Calculated refractive index, lattice parameter a, band gap and birefringence of crystals of space group R-3c that contain oxygen

The table holds refractive index, lattice parameter a, band gap and birefringence for 8 crystals of space group R-3c that contain oxygen. The values come from r2SCAN+D3(BJ)-ATM calculations run in the unnamed plane-wave code.

<table>
<tr><th>crystal</th><th>long-wavelength refractive index</th><th>a (Å)</th><th>band gap (eV)</th><th>birefringence, extraordinary less ordinary index</th></tr>
<tr><td>TaAgO3</td><td>2.4</td><td>5.511</td><td>2.30</td><td>-0.0043</td></tr>
<tr><td>LuGaO3</td><td>2.1</td><td>5.379</td><td>4.71</td><td>-0.0693</td></tr>
<tr><td>YAlO3</td><td>2.0</td><td>5.250</td><td>5.68</td><td>-0.0457</td></tr>
<tr><td>Y2O3</td><td>2.0</td><td>5.776</td><td>5.06</td><td>-0.0526</td></tr>
<tr><td>ZnCO3</td><td>1.8</td><td>4.646</td><td>4.42</td><td>-0.2260</td></tr>
<tr><td>Al2O3</td><td>1.7</td><td>4.750</td><td>7.21</td><td>-0.0089</td></tr>
<tr><td>MgCO3</td><td>1.6</td><td>4.628</td><td>5.83</td><td>-0.1767</td></tr>
<tr><td>CaCO3</td><td>1.6</td><td>4.996</td><td>5.81</td><td>-0.1721</td></tr>
</table>

Band gap ranges from 2.30 eV for TaAgO3 to 7.21 eV for Al2O3. Refractive index and band gap tend to move in opposite directions in this table. Compare YAlO3 with ZnCO3: refractive index 2.0 against 1.8, band gap 5.68 eV against 4.42 eV. The refractive index of YAlO3 is higher, yet its band gap is larger.